## Volume per atom and band gap of crystals that contain oxygen

The table below lists the volume per atom and band gap of 8 crystals that contain oxygen, all calculated with r2SCAN in VASP. One caution: a calculation of this kind does not show that a crystal can be made. Some of the ones here exist only on paper.

\begin{tabular}{lrrr}
\hline
crystal & structure & volume per atom (Å³) & band gap (eV) \\
\hline
ZrTi2O6 & P-3m1 & 9.841 & 2.0 \\
KLaRu2O6 & P4/mmm & 12.248 & 0.0 \\
BaSrZrSnO6 & F-43m & 14.178 & 5.1 \\
BaSrZr2O6 & Cmmm & 14.496 & 3.7 \\
GaCd2AuO4 & Aem2 & 15.119 & 0.0 \\
ZrSi2O6 & C2 & 15.375 & 5.9 \\
Ba2CuO3 & Immm & 17.024 & 0.0 \\
TiO2 & P6\_3/mmc & 24.349 & 3.8 \\
\hline
\end{tabular}

Knowing the volume per atom of a crystal here tells you little about its band gap. Among the 4 crystals that contain zirconium, the band gap averages 4.2 eV, while the other crystals average 0.9 eV. The volume per atom is almost identical for GaCd2AuO4 and ZrSi2O6, at 15.119 Å³ and 15.375 Å³. Their band gap is not: 0.0 eV for GaCd2AuO4 and 5.9 eV for ZrSi2O6.